Crystals of space group P4/mmm, volume per atom, elastic constant C33 and elastic constant C11

The data set covers 11 crystals of space group P4/mmm. For each of them the table gives the volume per atom, elastic constant C33 and elastic constant C11, calculated with MACE-MPA-0 in MACE 0.3.16.

| crystal | volume per atom (Å³) | C33 (GPa) | C11 (GPa) |
|---|---|---|---|
| SrNbAl2O6 | 10.23 | 336.4 | 337 |
| MnFe2Pt9 | 15.06 | 331.6 | 335 |
| Ca2ZrTiO6 | 13.07 | 322.9 | 281 |
| Nb2MnFe | 14.41 | 302.5 | 327 |
| Mn5Co3Pt2 | 13.18 | 245.8 | 250 |
| CuPdIr4 | 16.91 | 212.6 | 303 |
| Ba2NbAlO6 | 13.42 | 193.7 | 272 |
| Ti2CuIr | 14.72 | 150.4 | 176 |
| Al2CuAg | 15.04 | 108.7 | 144 |
| MgGa6Pd | 18.96 | 100.5 | 60 |
| Cd2Sn2Te3Se | 29.44 | 76.2 | 66 |

The volume per atom is largest for Cd2Sn2Te3Se, at 29.44 Å³, and smallest for SrNbAl2O6, at 10.23 Å³. The volume per atom and the elastic constant C33 tend to run against each other: where the volume per atom is larger, the elastic constant C33 is mostly lower. Against this tendency, the elastic constant C33 of MnFe2Pt9 (331.6 GPa) is higher than that of Ba2NbAlO6 (193.7 GPa), although MnFe2Pt9 has a larger volume per atom (15.06 Å³ against 13.42 Å³).